# Minimum direct gap, ionisation energy and electron affinity across films with (11-20) faces that contain carbon

Below you'll find 6 films with (11-20) faces that contain carbon with their minimum direct gap, ionisation energy and electron affinity. These are calculated values. The method was WC, run in SIESTA. The structures were not relaxed with the method used here. That step was done with PBEsol.

| crystal | crystal structure | film | minimum direct gap (eV) | ionisation energy (eV) | electron affinity (eV) |
|---|---|---|---|---|---|
| Al4C3(11-20) | R-3m | 5.0 Å | 0.36 | 4.598 | 4.39 |
| VGaC2(11-20) | P6_3mc | 8.2 Å | 0.48 | 4.302 | 3.92 |
| Ga3InC3(11-20) | P-6m2 | 3.4 Å | 0.69 | 4.524 | 4.00 |
| Al2TeC(11-20) | R3m | 7.3 Å | 0.85 | 4.537 | 3.78 |
| SnGeSiC(11-20) | R3m | 3.7 Å | 0.95 | 4.846 | 4.02 |
| In2TeC(11-20) | R3m | 3.9 Å | 1.30 | 4.961 | 3.83 |

Crystals with a larger minimum direct gap mostly have a higher ionisation energy as well. It is a tendency, not a strict rule. Ga3InC3(11-20) is one case that doesn't fit. Its minimum direct gap of 0.69 eV is larger than the 0.36 eV of Al4C3(11-20). Its ionisation energy of 4.524 eV is lower than the 4.598 eV of Al4C3(11-20). In2TeC(11-20) comes out with the highest ionisation energy, 4.961 eV. At the other end is VGaC2(11-20), with 4.302 eV.